# Change in volume per atom and distance to the site's neighbours across a set of point defects in crystals that contain oxygen

We calculated the change in volume per atom and distance to the site's neighbours of 11 point defects in crystals that contain oxygen with SevenNet-l3i5, running the calculations in SevenNet 0.13.0. The table gathers the results.

| crystal | crystal structure | defect | change in volume (%) | mean distance to neighbours (Å) |
|---|---|---|---|---|
| TiZnO3 | R3c | 25% Al | -2.078 | 1.95 |
| SiSn6O8 | F-43m | Ga-doped, cell of 30 atoms | -2.329 | 1.96 |
| Al2CoO4 | spinel | Cu-doped, cell of 56 atoms | 0.042 | 2.00 |
| Ru3PbO8 | C2/m | Sb-doped, cell of 24 atoms | 2.255 | 2.01 |
| GeSn3O8 | Cmmm | Ga-doped, cell of 24 atoms | -1.798 | 2.02 |
| TiIrO4 | Cmmm | 12.5% N | 1.726 | 2.04 |
| LaAlO3 | R-3c | Pd-doped, cell of 40 atoms | 2.661 | 2.06 |
| In2O3 | Ia-3 | N-doped, cell of 40 atoms | 0.455 | 2.17 |
| MgZn2CdO4 | Pm | 12.5% F | 2.297 | 2.24 |
| Ta2O5 | Pmmn | 2.5% As | 1.837 | 2.37 |
| TiO2 | P6_222 | 5.56% Br | 2.796 | 2.49 |

As a rough rule, crystals with a larger change in volume per atom also tend to have a larger distance to the site's neighbours. The trend breaks for Sb-doped Ru3PbO8 and N-doped In2O3: Sb-doped Ru3PbO8 has a larger change in volume per atom (2.255 %, against 0.455 % for N-doped In2O3), but the distance to the site's neighbours of Sb-doped Ru3PbO8 is smaller, at 2.01 Å against 2.17 Å. Of all the crystals listed, TiO2 with 5.56% Br has the largest distance to the site's neighbours and TiZnO3 with 25% Al the smallest distance to the site's neighbours, with 2.49 Å and 1.95 Å.